**Maximum zone-centre phonon frequency without LO shift, density and minimum optical phonon frequency across crystals that contain sulfur**

Ran 11 crystals that contain sulfur in GPAW 26.7.0 with PBE. The table lists the resulting maximum zone-centre phonon frequency without LO shift, density and minimum optical phonon frequency.

```
crystal             max. phonon at Γ, no LO shift (cm⁻¹)  density (g/cm³)  min. optical phonon at Γ (cm⁻¹)
Sn4Se3S (Pm-3m)                                    89.85             5.71                              -89
In2S (Pn-3m)                                      110.50             3.11                             -198
KSbS2 (R-3m)                                      246.21             3.52                               38
NaBiS2 (R-3m)                                     247.05             5.03                               81
RbYS2 (R-3m)                                      262.43             3.58                               73
MgPbS2 (R3m)                                      316.03             4.26                               36
MgZnSeS (P3m1)                                    334.95             3.57                               71
Lu3CuTe2S3 (P-62m)                                351.38             4.76                               20
Ag2SnAs2S6 (P-3)                                  360.18             4.19                               46
Au2S (Pn-3m)                                      382.84             9.16                               28
RbMg2AsS (I-4m2)                                  396.72             2.58                               47
```

Minimum optical phonon frequency shows no clear dependence on density in these rows. Au2S has the highest density in the table, 9.16 g/cm³. RbMg2AsS has the lowest, 2.58 g/cm³. A minus sign on a phonon frequency means the frequency is imaginary. In that case the structure is not stable in this form.